The table lists the mean nearest-neighbour distance and net spin moment per atom of 7 films with (11-20) faces. All values were calculated with PBE in VASP.

```
crystal        crystal structure   film  mean nearest-neighbour distance (Å)  net moment per atom (μB)
CoRh(11-20)              WC type  5.3 Å                                 2.47                      1.50
MgFeB4(11-20)             P6/mmm  7.5 Å                                 1.91                      0.14
TiNbN2(11-20)              P-6m2  5.9 Å                                 2.05                      0.10
GdYSb2(11-20)               R-3m  4.4 Å                                 2.99                      1.75
FePd(11-20)              WC type  5.4 Å                                 2.50                      1.68
FeCo(11-20)                 R-3m  8.9 Å                                 2.44                      2.17
MnTe(11-20)            NiAs type  4.2 Å                                 2.78                      2.24
```

Of all entries, GdYSb2(11-20) has the largest mean nearest-neighbour distance (2.99 Å) and MgFeB4(11-20) the smallest mean nearest-neighbour distance (1.91 Å). The mean nearest-neighbour distance mostly goes up with the net spin moment per atom. The tendency does not hold for FeCo(11-20) and FePd(11-20). With 2.17 μB, FeCo(11-20) has a larger net spin moment per atom than FePd(11-20) (1.68 μB), while its mean nearest-neighbour distance, 2.44 Å, is smaller than that of FePd(11-20) (2.50 Å).